# Computed longitudinal speed of sound and density of crystals of space group C222

For 15 crystals of space group C222, the longitudinal speed of sound and density were calculated with PET-OMat-S in UPET and collected in the table below. The column of mean atomic mass was derived from the chemical formula alone and was not calculated.

| crystal | longitudinal speed of sound (km/s) | density (g/cm³) | mean atomic mass (u) |
|---|---|---|---|
| Ti2VMoSi8 | 8.357 | 4.742 | 38.94 |
| WMo2Si6 | 7.150 | 7.408 | 60.47 |
| ZrTaNb2Si8 | 7.136 | 6.218 | 56.89 |
| ZrHfTi2Si8 | 6.854 | 5.303 | 49.18 |
| Ta2NbSi6 | 6.699 | 7.809 | 69.26 |
| W2MoSi6 | 6.636 | 8.587 | 70.24 |
| ZrTaW2Si8 | 6.393 | 8.209 | 72.04 |
| HfTa2VO8 | 5.514 | 7.383 | 59.94 |
| Hf8C5N | 5.362 | 12.632 | 107.28 |
| Hf3WO8 | 5.350 | 8.332 | 70.61 |
| Mg3Te2Se | 3.995 | 4.006 | 67.85 |
| Zn3Te2Se | 3.843 | 5.926 | 88.39 |
| CoAuSn8 | 3.091 | 8.172 | 120.56 |
| CuPdSn8 | 3.000 | 7.447 | 111.96 |
| AgAuSn8 | 2.760 | 7.860 | 125.45 |

In most pairs of crystals, the one with the higher longitudinal speed of sound had the lower mean atomic mass. An example that did not follow was ZrTaW2Si8 against Mg3Te2Se. The longitudinal speed of sound was 6.393 km/s for ZrTaW2Si8 and 3.995 km/s for Mg3Te2Se, yet the mean atomic mass of ZrTaW2Si8 (72.04 u) was higher than that of Mg3Te2Se (67.85 u). The longitudinal speed of sound was about the same for Hf8C5N (5.362 km/s) and Hf3WO8 (5.350 km/s), while the mean atomic mass was not: 107.28 u for Hf8C5N, 70.61 u for Hf3WO8. The highest longitudinal speed of sound in the table belonged to Ti2VMoSi8 (8.357 km/s), the lowest to AgAuSn8 (2.760 km/s). Of the crystals in the table, 3 contain tin. Their mean longitudinal speed of sound was 2.950 km/s, against 6.107 km/s for the others.